Below are the maximum zone-centre phonon frequency without LO shift and density of 9 crystals that contain tin. All values come from MACE-MPA-0 calculations run in MACE 0.3.16.

| crystal | max. phonon at Γ, no LO shift (cm⁻¹) | density (g/cm³) |
|---|---|---|
| Li2CdSi2Sn (R3m) | 337.36 | 4.1 |
| TiSnS (P3m1) | 302.30 | 5.5 |
| ScCuSn2O6 (Pmm2) | 675.15 | 5.8 |
| GeSnTe2 (Cm) | 151.82 | 6.0 |
| Ge3SnTe4 (Pmmm) | 141.75 | 6.2 |
| Li2SnPb (P4/mmm) | 270.90 | 6.5 |
| SnPbSe2 (R-3m) | 135.46 | 6.9 |
| Cu2SnBi (P-6m2) | 185.35 | 9.2 |
| Cu3Au3Sn2 (R-3m) | 139.90 | 12.2 |

On the whole, the maximum zone-centre phonon frequency without LO shift goes down as the density goes up: where the density is higher, the maximum zone-centre phonon frequency without LO shift is mostly lower. The trend does not hold for Li2SnPb and GeSnTe2. The density is 6.5 g/cm³ for Li2SnPb and 6.0 g/cm³ for GeSnTe2, while the maximum zone-centre phonon frequency without LO shift is 270.90 cm⁻¹ for Li2SnPb, which is higher than the 151.82 cm⁻¹ of GeSnTe2. The 3 crystals that contain copper have a mean density of 9.1 g/cm³, compared with 5.9 g/cm³ for the others. The density is highest for Cu3Au3Sn2 (12.2 g/cm³) and lowest for Li2CdSi2Sn (4.1 g/cm³).